### Mean nearest-neighbour distances of crystals of space group Cmc2_1

Using PBEsol as implemented in GPAW, the mean nearest-neighbour distances of 7 crystals of space group Cmc2_1 were calculated. The results are shown below. The column for mean atomic mass needs no calculation, since it follows from the chemical formula.

| crystal | mean atomic mass (u) | mean nearest-neighbour distance (Å) |
|---|---|---|
| Mg2CdSe2S | 59 | 2.498 |
| Ge2N2O | 38 | 1.804 |
| Mg2ZnSe2S | 51 | 2.408 |
| GeSnSe2 | 87 | 2.694 |
| Mg2HgSe2S | 73 | 2.503 |
| GaB2P3 | 31 | 2.025 |
| Si2N2O | 20 | 1.678 |

- Crystals with a larger mean nearest-neighbour distance mostly also have a higher mean atomic mass.
- For GaB2P3 (mean nearest-neighbour distance 2.025 Å, mean atomic mass 31 u) and Ge2N2O (mean nearest-neighbour distance 1.804 Å, mean atomic mass 38 u), the tendency fails: the larger mean nearest-neighbour distance belongs to GaB2P3, yet its mean atomic mass is lower.
- Moving one element down its group gives the series Mg2ZnSe2S 2.408 Å, Mg2CdSe2S 2.498 Å, Mg2HgSe2S 2.503 Å, and along it the mean nearest-neighbour distance grows with each step.
- GeSnSe2 shows the largest mean nearest-neighbour distance in the table (2.694 Å), while the smallest belongs to Si2N2O (1.678 Å).